## Table of lattice parameter b and mean nearest-neighbour distance for crystals of space group C222 that contain oxygen

The table lists lattice parameter b and mean nearest-neighbour distance for 11 crystals of space group C222 that contain oxygen, all calculated with PET-OMat-S in UPET.

| crystal | b (Å) | mean nearest-neighbour distance (Å) |
|---|---|---|
| HfSi2O6 | 9.9080 | 1.663 |
| TiSn3O8 | 10.4048 | 2.021 |
| ZrHfMo2O8 | 10.4766 | 2.051 |
| Hf3SnO8 | 10.6450 | 2.065 |
| ZrSi2O6 | 9.9913 | 1.666 |
| HfVMo2O8 | 10.0667 | 1.993 |
| TiSi2O6 | 9.5047 | 1.650 |
| ZrHfTi2O8 | 10.1914 | 2.000 |
| Hf2TiO6 | 10.3240 | 1.879 |
| ZrHfSi2O8 | 9.8939 | 1.846 |
| Sn2CO6 | 9.1285 | 1.643 |

Of the crystals listed, Hf3SnO8 had the largest mean nearest-neighbour distance, 2.065 Å, and Sn2CO6 the smallest mean nearest-neighbour distance, 1.643 Å. A tendency showed between mean nearest-neighbour distance and lattice parameter b: the two mostly rose together. Against this tendency, HfVMo2O8 had a larger mean nearest-neighbour distance than Hf2TiO6 (1.993 Å and 1.879 Å) but a smaller lattice parameter b (10.0667 Å and 10.3240 Å). With one element moving down its group, as in TiSi2O6 1.650 Å, ZrSi2O6 1.666 Å, HfSi2O6 1.663 Å, the mean nearest-neighbour distance showed no steady trend.